Calculated values of density of states near the Fermi level and formation energy are given for 11 crystals that contain germanium. All calculations were carried out in VASP at the r2SCAN level.

\begin{tabular}{lrrr}
\hline
crystal & structure & DOS within 0.2 eV of the Fermi level (states/eV per atom) & formation energy (eV/atom) \\
\hline
NiPd5Ge3 & Amm2 & 0.233 & -0.486 \\
W3Si4Ge2 & Cm & 0.088 & -0.138 \\
SiGeSn & P3m1 & 0.020 & 0.104 \\
Si3Ge3SnC & P3m1 & 0.035 & 0.213 \\
In2GeTe2S2 & Imm2 & 0.241 & -0.276 \\
SrGeCO & P3m1 & 0.941 & 0.112 \\
PdIrGe2 & Pmc2\_1 & 0.168 & -0.429 \\
Ge3C2 & Imm2 & 0.050 & 0.458 \\
Cd2Ge2I3N3 & R3 & 0.221 & 0.151 \\
Ru3Ge & P6\_3/mmc & 1.439 & 0.137 \\
Hg2Ge2Sb3P & C2 & 0.023 & 0.076 \\
\hline
\end{tabular}

The highest density of states near the Fermi level in the table is found for Ru3Ge (1.439 states/eV per atom), the lowest for SiGeSn (0.020 states/eV per atom). In this table, the formation energy does not follow the density of states near the Fermi level in any clear way.